**Calculated shear modulus, longitudinal speed of sound, Debye temperature and volume per atom for crystals that contain hafnium**

Below are 7 crystals that contain hafnium with their shear modulus, longitudinal speed of sound, Debye temperature and volume per atom, each calculated with SevenNet-0 using SevenNet.

```
crystal            shear modulus (GPa)  longitudinal speed of sound (km/s)  elastic Debye temperature (K)  volume per atom (Å³)
ZrHf5N6 (C2/m)                      93                               5.642                            401                 11.79
HfO2 (Pca2_1)                      101                               5.689                            463                 11.24
ZrHfSi4 (C2/m)                      60                               5.973                            402                 16.65
ZrHf2NbN4 (P2/m)                    87                               6.146                            424                 11.73
Hf2GeSnO8 (Pmmn)                    90                               6.247                            492                 11.98
Zr2Hf2NbN5 (C2/m)                   95                               6.506                            457                 11.84
HfTiPC (P4/mmm)                    109                               6.655                            512                 14.63
```

HfTiPC has the highest longitudinal speed of sound in the table (6.655 km/s), and ZrHf5N6 has the lowest (5.642 km/s). Where the Debye temperature is higher, the longitudinal speed of sound is mostly higher as well. Compare HfO2 and ZrHf2NbN4: the Debye temperature is 463 K against 424 K, the longitudinal speed of sound 5.689 km/s against 6.146 km/s, so HfO2 combines a higher Debye temperature with a longitudinal speed of sound that is lower.